Each row below is one of 6 films that contain carbon, with its density of states near the Fermi level and work function as calculated by GPAW 26.7.0 using rSCAN. The structures used here were relaxed beforehand with PBEsol.

```
crystal,crystal structure,film,DOS within 0.2 eV of the Fermi level (states/eV per atom),work function (eV)
ZrC(001),rock salt,14.0 Å,0.15,4.1
Si2GeC(110),Pmn2_1,9.2 Å,0.18,4.4
Si3Sn2C(010),Imm2,17.7 Å,0.19,4.5
TiC(110),rock salt,9.1 Å,0.33,3.9
TiNbC2(11-20),R-3m,9.3 Å,0.34,3.9
CsC8(10-10),P6/mmm,17.2 Å,0.37,2.9
```

The density of states near the Fermi level spans from 0.15 states/eV per atom for ZrC(001) up to 0.37 states/eV per atom for CsC8(10-10). On the whole, density of states near the Fermi level and work function move in opposite directions here: a higher density of states near the Fermi level usually comes with a smaller work function. The trend does not hold for Si3Sn2C(010) and ZrC(001). Si3Sn2C(010) has a higher density of states near the Fermi level than ZrC(001) (0.19 states/eV per atom and 0.15 states/eV per atom). Its work function of 4.5 eV is still larger than the 4.1 eV of ZrC(001).